We calculated the longitudinal speed of sound, bulk modulus and Poisson's ratio for 10 crystals of space group C2/c with MACE-MPA-0 in MACE 0.3.16. The results are given in the table. It should be kept in mind that calculations like these do not show whether all of these crystals can be made. Some exist only on paper.

| crystal | longitudinal speed of sound (km/s) | bulk modulus (GPa) | Poisson's ratio |
|---|---|---|---|
| YSc2In2N5 | 7.1 | 173.21 | 0.24 |
| Ga2Si2O7 | 7.0 | 113.75 | 0.26 |
| GeSnO3 | 4.3 | 53.43 | 0.26 |
| Ti2CrN3 | 8.3 | 232.56 | 0.28 |
| NaSbO2 | 3.7 | 36.87 | 0.28 |
| ScInSi2O7 | 7.6 | 149.60 | 0.31 |
| FeH2SeO5 | 4.5 | 44.61 | 0.32 |
| YScSi2O7 | 7.9 | 145.63 | 0.32 |
| TaNbH2O6 | 4.3 | 59.21 | 0.35 |
| Cs4SnO4 | 2.8 | 26.70 | 0.37 |

Reading down the column, we found the highest bulk modulus for Ti2CrN3 (232.56 GPa) and the lowest bulk modulus for Cs4SnO4 (26.70 GPa). As a rule, though not without exceptions, the crystals with the higher bulk modulus were also those with the higher longitudinal speed of sound.

One exception was YSc2In2N5. Its bulk modulus of 173.21 GPa was higher than the 145.63 GPa of YScSi2O7, but its longitudinal speed of sound of 7.1 km/s was lower than the 7.9 km/s of YScSi2O7. Averaged over the 3 crystals that contain scandium, the bulk modulus was 156.15 GPa. The remaining crystals averaged 81.02 GPa.